Crystals of space group Cm that contain selenium, with calculated maximum zone-centre phonon frequency without LO shift, effective electron mass, minimum optical phonon frequency and mean nearest-neighbour distance

Listed here are 8 crystals of space group Cm that contain selenium together with their maximum zone-centre phonon frequency without LO shift, effective electron mass, minimum optical phonon frequency and mean nearest-neighbour distance. The values were computed with PBE in VASP.

```
crystal	max. phonon at Γ, no LO shift (cm⁻¹)	electron mass (mₑ)	min. optical phonon at Γ (cm⁻¹)	mean nearest-neighbour distance (Å)
Zn2Cd3TeSe4	195.5	0.062	38.1	2.5818
Mg2Hg2TeSe3	274.5	0.072	23.1	2.6566
Zn3Be3Se2S4	557.4	0.220	88.3	2.1895
Zn4TeSe3	208.4	0.084	48.0	2.5027
Cd3TeSeS	249.2	0.063	37.2	2.6424
Rb2K2Se3S3	432.0	0.538	33.9	2.6869
MgZn3Se4	297.7	0.114	50.5	2.4965
Mg2Zn2TeSe3	288.6	0.143	47.9	2.5395
```

The largest mean nearest-neighbour distance in the table is that of Rb2K2Se3S3, at 2.6869 Å, and the smallest is that of Zn3Be3Se2S4, at 2.1895 Å. The data indicate that a smaller mean nearest-neighbour distance is usually found alongside a higher minimum optical phonon frequency. Against the tendency, Rb2K2Se3S3 shows a higher minimum optical phonon frequency than Mg2Hg2TeSe3 (33.9 cm⁻¹ against 23.1 cm⁻¹) together with a larger mean nearest-neighbour distance (2.6869 Å against 2.6566 Å).